# Films that contain nitrogen and their minimum direct gap, ionisation energy and electron affinity

Here are 10 films that contain nitrogen, and for each one we've got the minimum direct gap, ionisation energy and electron affinity, computed with revPBE using SIESTA 5.4.2. All structures had already been relaxed with PBE before these calculations.

| crystal | crystal structure | film | minimum direct gap (eV) | ionisation energy (eV) | electron affinity (eV) |
|---|---|---|---|---|---|
| Ca3BN3(110) | P4/mmm | 7.6 Å | 1.197 | 2.4 | 1.2 |
| Sc2AlN3(001) | Immm | 9.2 Å | 1.058 | 2.8 | 1.8 |
| YSc2N3(010) | Immm | 7.0 Å | 0.226 | 2.9 | 2.7 |
| YSc4N5(100) | C2/m | 14.1 Å | 0.314 | 3.3 | 3.0 |
| YScInN3(11-20) | P3m1 | 6.7 Å | 0.984 | 3.4 | 2.4 |
| Sc4InN5(110) | I4/mmm | 9.1 Å | 0.913 | 3.5 | 2.6 |
| B2PN(11-20) | R3m | 8.7 Å | 1.064 | 4.8 | 4.4 |
| Al3GaPN3(11-20) | P3m1 | 6.6 Å | 1.301 | 4.8 | 3.5 |
| GaN(10-10) | wurtzite | 5.6 Å | 2.159 | 5.5 | 3.5 |
| SiGeN2O(100) | P2_1 | 4.8 Å | 2.844 | 6.7 | 4.0 |

There's a general trend here: the larger the electron affinity, the higher the ionisation energy, more or less. YSc2N3(010) and YScInN3(11-20) don't follow the trend. The electron affinity of YSc2N3(010) is 2.7 eV, that of YScInN3(11-20) 2.4 eV, yet YSc2N3(010) has the lower ionisation energy: 2.9 eV against 3.4 eV.

Of the crystals listed, 5 contain scandium. Their ionisation energy averages 3.2 eV, against 4.8 eV for the remaining ones. The range of ionisation energy runs from 2.4 eV for Ca3BN3(110) up to 6.7 eV for SiGeN2O(100).